The distance to the site's neighbours and change in volume per atom of 9 point defects in crystals that contain cadmium, calculated at the Stillinger-Weber level with LAMMPS 22 Jul 2025, are listed in the table.

<table>
<tr><th>crystal</th><th>crystal structure</th><th>defect</th><th>mean distance to neighbours (Å)</th><th>change in volume (%)</th></tr>
<tr><td>Cd6SeS5</td><td>Cm</td><td>Te-doped, cell of 24 atoms</td><td>2.713</td><td>2.8</td></tr>
<tr><td>Zn2CdS3</td><td>R3</td><td>Hg-doped, cell of 24 atoms</td><td>2.498</td><td>1.8</td></tr>
<tr><td>ZnCdSe2</td><td>P3m1</td><td>Te-doped, cell of 36 atoms</td><td>2.672</td><td>1.3</td></tr>
<tr><td>CdZnS2</td><td>P3m1</td><td>Se-doped, cell of 36 atoms</td><td>2.505</td><td>0.7</td></tr>
<tr><td>Cd8Te3Se5</td><td>Cm</td><td>S-doped, cell of 32 atoms</td><td>2.585</td><td>−0.7</td></tr>
<tr><td>ZnCdTe2</td><td>P3m1</td><td>Se-doped, cell of 36 atoms</td><td>2.590</td><td>−1.1</td></tr>
<tr><td>Cd2SeS</td><td>P3m1</td><td>Zn-doped, cell of 36 atoms</td><td>2.447</td><td>−1.2</td></tr>
<tr><td>Cd5Te4Se</td><td>R3m</td><td>Zn-doped, cell of 30 atoms</td><td>2.604</td><td>−1.3</td></tr>
<tr><td>Cd2HgTe3</td><td>P3m1</td><td>Se-doped, cell of 24 atoms</td><td>2.669</td><td>−1.6</td></tr>
</table>

For the crystals considered here, change in volume per atom and distance to the site's neighbours vary largely independently of each other.